# Work function and density of states near the Fermi level of films with (11-20) faces

The table below lists the work function and density of states near the Fermi level of 9 films with (11-20) faces, all calculated with PBE in Quantum ESPRESSO. We did not relax the structures in this step. They had already been relaxed with PBEsol.

| crystal | crystal structure | film | work function (eV) | DOS within 0.2 eV of the Fermi level (states/eV per atom) |
|---|---|---|---|---|
| Lu2YMg3(11-20) | – | 10 Å, Y at the surface | 3.11 | 1.45 |
| TiAl2Ni3(11-20) | P-3m1 | 8.2 Å | 4.49 | 0.58 |
| NiTe(11-20) | – | 8 Å, Te at the surface | 4.56 | 0.64 |
| MnCdSeS(11-20) | R3m | 7.6 Å | 4.42 | 0.15 |
| NiTeSe(11-20) | P3m1 | 9.3 Å | 4.75 | 0.51 |
| BaSrLa2(11-20) | – | 8 Å, Ba at the surface | 2.42 | 1.88 |
| VN(11-20) | wurtzite | 4.5 Å | 3.75 | 0.68 |
| AlCoNi(11-20) | P3m1 | 6.5 Å | 4.35 | 1.07 |
| Si3Ge2C(11-20) | P3m1 | 7.3 Å | 4.63 | 0.23 |

Looking at the work function, the two ends are NiTeSe(11-20) (4.75 eV) and BaSrLa2(11-20) (2.42 eV). When we compare the work function with the density of states near the Fermi level, we see that a larger work function usually comes with a lower density of states near the Fermi level. NiTe(11-20) and MnCdSeS(11-20) depart from this pattern. The work function is larger for NiTe(11-20) (4.56 eV) than for MnCdSeS(11-20) (4.42 eV), yet the density of states near the Fermi level of NiTe(11-20), at 0.64 states/eV per atom, is higher than the 0.15 states/eV per atom found for MnCdSeS(11-20).